Crystals of the CsCl type and their computed band gaps

This table covers 11 crystals of the CsCl type. The columns give band gaps, calculated with PBE0 using VASP 6.6.1. The formula of each crystal fixes its mean atomic mass. The calculations play no part in it.

```
crystal  band gap (eV)  mean atomic mass (u)
NaH                2.6                 12.00
NaI                3.9                 74.95
CsH                4.3                 66.96
KCl                7.0                 37.27
KI                 5.0                 83.00
InPd               0.0                110.62
CaSe               2.2                 59.52
CsCl               7.3                 84.18
RbBr               6.0                 82.69
BaTe               2.1                132.47
CsBr               6.3                106.41
```

Knowing the mean atomic mass of a crystal here says little about its band gap. Averaged over the 3 crystals that contain caesium, the band gap is 6.0 eV. The remaining crystals give 3.6 eV. The band gap ranges from 0.0 eV for InPd to 7.3 eV for CsCl.